# Overview of maximum zone-centre phonon frequency without LO shift, elastic constant C11 and elastic constant C13 in crystals of space group R-3m

For 11 crystals of space group R-3m, we calculated the maximum zone-centre phonon frequency without LO shift, elastic constant C11 and elastic constant C13 with PET-MAD-S 1.6 in UPET 0.3.1, and the results are collected below. The mean atomic mass depends only on the formula, so it is not an outcome of the calculations.

| crystal | max. phonon at Γ, no LO shift (cm⁻¹) | C11 (GPa) | mean atomic mass (u) | C13 (GPa) |
|---|---|---|---|---|
| CuBiBr4 | 213.8 | 27 | 98.7 | 20 |
| Ga2SbF | 135.2 | 51 | 70.1 | 58 |
| SrMgSe2 | 266.8 | 91 | 67.5 | 35 |
| Al7Pb | 359.2 | 106 | 49.5 | 51 |
| CuAuSn | 191.7 | 133 | 126.4 | 70 |
| MgSiAs2 | 316.7 | 141 | 50.6 | 40 |
| Tl4C3 | 459.6 | 142 | 121.9 | 33 |
| Hf2GaC | 594.8 | 297 | 109.7 | 48 |
| GaIn4N5 | 579.4 | 330 | 59.9 | 98 |
| Zr3HfN4 | 494.3 | 376 | 63.5 | 146 |
| ZrTa4C5 | 639.1 | 440 | 87.5 | 176 |

Of all the entries, ZrTa4C5 comes out with the highest elastic constant C13 (176 GPa) and CuBiBr4 with the lowest elastic constant C13 (20 GPa). A higher elastic constant C13 tends to go with a higher elastic constant C11, although not in every case. This does not hold for Ga2SbF and Tl4C3. The elastic constant C13 of Ga2SbF is higher (58 GPa against 33 GPa), but its elastic constant C11 of 51 GPa is lower than the 142 GPa of Tl4C3.